For 13 crystals that contain copper we compute the mean nearest-neighbour distance, elastic constant C44, elastic constant C13 and bulk modulus with PET-OMat-S, using UPET 0.3.1, and collect the results in the table below.

| crystal | structure | mean nearest-neighbour distance (Å) | C44 (GPa) | C13 (GPa) | bulk modulus (GPa) |
|---|---|---|---|---|---|
| CuPd3Sn4 | P-3m1 | 2.7211 | 47.4 | 82 | 88.6 |
| Cu3PS3 | R3c | 2.2129 | 19.5 | 28 | 45.8 |
| CdCuSe2 | R3m | 2.4814 | 9.4 | 43 | 52.0 |
| AlCuBrN | R3m | 2.0599 | 7.1 | 14 | 43.7 |
| Ta2Cu3 | I4/mmm | 2.6491 | 95.8 | 158 | 163.6 |
| Co3Cu | P4/mmm | 2.4693 | 123.5 | 139 | 170.5 |
| Li4CuAgBi2 | R3m | 2.8455 | 13.4 | 19 | 41.5 |
| TiNb2CoCu6 | P4mm | 2.5215 | 79.6 | 141 | 151.4 |
| LiCu2H6 | P321 | 1.7185 | 24.2 | 25 | 59.6 |
| In2Ni2Cu | P3m1 | 2.5140 | 26.1 | 57 | 102.8 |
| TiCuAg2 | P3m1 | 2.7381 | 25.5 | 68 | 99.6 |
| TaCu | R-3m | 2.8016 | 50.5 | 119 | 164.1 |
| Al4Ni3Cu2Ir | P3m1 | 2.4163 | 42.4 | 85 | 140.9 |

Ta2Cu3 shows the highest elastic constant C13 in the table (158 GPa), while AlCuBrN shows the lowest (14 GPa). A higher elastic constant C44 tends to go with a higher elastic constant C13 in this table. LiCu2H6 and CdCuSe2 depart from the trend. With an elastic constant C44 of 24.2 GPa, LiCu2H6 exceeds CdCuSe2 (9.4 GPa), yet the elastic constant C13 of LiCu2H6, 25 GPa, is lower than that of CdCuSe2, 43 GPa.